All values below come from PBE calculations in VASP and give the lattice parameter a, elastic constant C13 and elastic constant C44 of 14 crystals of space group R-3m that contain aluminium.

```json
[
  {"crystal": "TiAlC2", "a (Å)": 3.0759, "C13 (GPa)": 151.3, "C44 (GPa)": 79.12},
  {"crystal": "NbAlC2", "a (Å)": 3.1243, "C13 (GPa)": 121.4, "C44 (GPa)": 81.19},
  {"crystal": "Al2PN", "a (Å)": 3.1650, "C13 (GPa)": 92.5, "C44 (GPa)": 72.09},
  {"crystal": "Sc4AlN5", "a (Å)": 3.1423, "C13 (GPa)": 88.1, "C44 (GPa)": 137.63},
  {"crystal": "YAlN2", "a (Å)": 3.2216, "C13 (GPa)": 86.6, "C44 (GPa)": 97.82},
  {"crystal": "AlNi", "a (Å)": 2.7316, "C13 (GPa)": 85.0, "C44 (GPa)": 62.93},
  {"crystal": "ScAlN2", "a (Å)": 3.0574, "C13 (GPa)": 84.8, "C44 (GPa)": 131.78},
  {"crystal": "AlCuO2", "a (Å)": 2.8820, "C13 (GPa)": 82.1, "C44 (GPa)": 37.95},
  {"crystal": "TaAl", "a (Å)": 2.9219, "C13 (GPa)": 67.5, "C44 (GPa)": 30.52},
  {"crystal": "AlAgO2", "a (Å)": 2.9170, "C13 (GPa)": 60.5, "C44 (GPa)": 20.51},
  {"crystal": "Ti2Al3", "a (Å)": 2.9439, "C13 (GPa)": 52.9, "C44 (GPa)": 66.65},
  {"crystal": "NaAlO2", "a (Å)": 2.9329, "C13 (GPa)": 38.6, "C44 (GPa)": 66.01},
  {"crystal": "MgAl2As2", "a (Å)": 3.9076, "C13 (GPa)": 33.0, "C44 (GPa)": 27.38},
  {"crystal": "LiAlTe2", "a (Å)": 4.0397, "C13 (GPa)": 14.5, "C44 (GPa)": 17.80}
]
```

The highest elastic constant C13 belongs to TiAlC2 (151.3 GPa), the lowest to LiAlTe2 (14.5 GPa). Sorting by elastic constant C44 roughly sorts by elastic constant C13 too: the higher the elastic constant C44, the higher the elastic constant C13, on the whole. Not every pair follows the rule. The elastic constant C44 of ScAlN2 is higher than that of Al2PN, 131.78 GPa against 72.09 GPa, yet its elastic constant C13, 84.8 GPa, is lower than that of Al2PN, 92.5 GPa. Compare also Sc4AlN5 with TiAlC2: the higher elastic constant C44 belongs to Sc4AlN5 at 137.63 GPa, against 79.12 GPa for TiAlC2, yet Sc4AlN5 has the lower elastic constant C13, 88.1 GPa against 151.3 GPa.